Effective electron mass, minimum direct gap and effective hole mass of crystals with the rock-salt structure

For 16 crystals with the rock-salt structure we calculated the effective electron mass, minimum direct gap and effective hole mass with WC, using FLEUR. The results are collected in the table below. The geometries were taken from earlier relaxations performed with PBEsol. The column for mean atomic mass requires no calculation, since it is fixed by the formula of each crystal.

\begin{tabular}{lrrrr}
\hline
crystal & electron mass (mₑ) & minimum direct gap (eV) & hole mass (mₑ) & mean atomic mass (u) \\
\hline
BaTe & 0.4 & 1.8 & 0.370 & 132 \\
TlCl & 0.3 & 2.1 & 0.408 & 120 \\
BaS & 0.4 & 2.1 & 0.550 & 85 \\
SrTe & 0.3 & 2.3 & 0.330 & 108 \\
SrSe & 0.4 & 2.6 & 0.403 & 83 \\
LiH & 0.3 & 2.8 & 0.401 & 4 \\
CaSe & 0.4 & 2.8 & 0.379 & 60 \\
CaS & 0.4 & 3.0 & 0.473 & 36 \\
AgCl & 0.3 & 3.0 & 0.640 & 72 \\
SrO & 0.5 & 3.3 & 0.825 & 52 \\
NaI & 0.3 & 3.6 & 0.739 & 75 \\
MgS & 0.3 & 3.7 & 0.488 & 28 \\
NaBr & 0.3 & 4.1 & 0.963 & 51 \\
NaH & 0.5 & 4.6 & 1.412 & 12 \\
MgO & 0.3 & 4.6 & 0.848 & 20 \\
KCl & 0.4 & 5.2 & 1.579 & 37 \\
\hline
\end{tabular}

- Broadly speaking, the effective hole mass follows the minimum direct gap: where one is larger, the other is usually larger.
- This tendency is not without exceptions. LiH has a larger minimum direct gap than BaS (2.8 eV against 2.1 eV), yet its effective hole mass is smaller (0.401 mₑ against 0.550 mₑ).
- Crystals that contain sodium, of which there are 3, show a mean effective hole mass of 1.038 mₑ, against 0.592 mₑ for the rest of the table.